## Calculated minimum optical phonon frequency, elastic constant C11 and bulk modulus of crystals that contain tantalum

For 10 crystals that contain tantalum, I calculated the minimum optical phonon frequency, elastic constant C11 and bulk modulus with PET-OMat-S as implemented in UPET 0.3.1. The results are collected in the following table.

<table>
<tr><th>crystal</th><th>structure</th><th>min. optical phonon at Γ (cm⁻¹)</th><th>C11 (GPa)</th><th>bulk modulus (GPa)</th></tr>
<tr><td>Ta5W2C7</td><td>R-3m</td><td>47.45</td><td>539.55</td><td>323.06</td></tr>
<tr><td>TaRu3Si2</td><td>P4/mmm</td><td>48.89</td><td>413.22</td><td>241.16</td></tr>
<tr><td>Ta2WC3</td><td>P-3m1</td><td>69.65</td><td>554.03</td><td>339.61</td></tr>
<tr><td>Ta2AgSb3</td><td>P-4m2</td><td>76.94</td><td>157.27</td><td>119.15</td></tr>
<tr><td>Li2ScTaRh4</td><td>R-3m</td><td>84.18</td><td>216.43</td><td>140.92</td></tr>
<tr><td>TiTa2Si2</td><td>P4/mbm</td><td>96.99</td><td>329.08</td><td>187.00</td></tr>
<tr><td>TaCu</td><td>R-3m</td><td>99.49</td><td>210.59</td><td>164.14</td></tr>
<tr><td>TaAlW2Mo4</td><td>R-3m</td><td>109.17</td><td>355.73</td><td>230.34</td></tr>
<tr><td>TaVN2</td><td>P3m1</td><td>112.36</td><td>258.73</td><td>221.89</td></tr>
<tr><td>TiTaCu2</td><td>P4/mmm</td><td>120.93</td><td>181.23</td><td>156.49</td></tr>
</table>

There is a general tendency for the elastic constant C11 to be higher when the bulk modulus is higher. For TaCu and Li2ScTaRh4, the trend is reversed: TaCu has the higher bulk modulus of the two (164.14 GPa and 140.92 GPa), but the elastic constant C11 of TaCu (210.59 GPa) is lower than that of Li2ScTaRh4 (216.43 GPa). Separating the 3 crystals that contain tungsten from the rest gives mean bulk moduli of 297.67 GPa and 175.82 GPa, respectively. I obtain the highest bulk modulus for Ta2WC3, with 339.61 GPa, and the lowest for Ta2AgSb3, with 119.15 GPa.